# Effective electron mass, band gap and formation energy: crystals that contain rubidium

We calculated the effective electron mass, band gap and formation energy of 9 crystals that contain rubidium with PBEsol, using GPAW. The table collects the results.

```
crystal                electron mass (mₑ)  band gap (eV)  formation energy (eV/atom)
Rb2PdF6 (Fm-3m)                      2.45           2.25                      -2.113
RbK2Ta3B2O12 (Amm2)                  0.54           2.65                      -2.671
Rb3Ta3B2O12 (P-62m)                  0.53           2.62                      -2.662
RbYF4 (R-3m)                         0.52           7.07                      -3.701
Rb4SnS4 (P-43m)                      0.42           2.02                      -0.978
RbKO (P4/nmm)                        0.41           1.54                      -0.919
CsRbSnI2Br4 (I-4m2)                  0.27           0.57                      -1.301
CsRbTeI6 (F-43m)                     0.23           1.10                      -1.025
RbGa4Tl3Te4Se4 (C222)                0.17           0.73                      -0.509
```

The band gap ranges from 0.57 eV for CsRbSnI2Br4 up to 7.07 eV for RbYF4. Crystals with a larger effective electron mass mostly have a larger band gap too. Compare Rb2PdF6 and RbYF4. The effective electron mass of Rb2PdF6 is larger, 2.45 mₑ against 0.52 mₑ, but its band gap is smaller: 2.25 eV against 7.07 eV.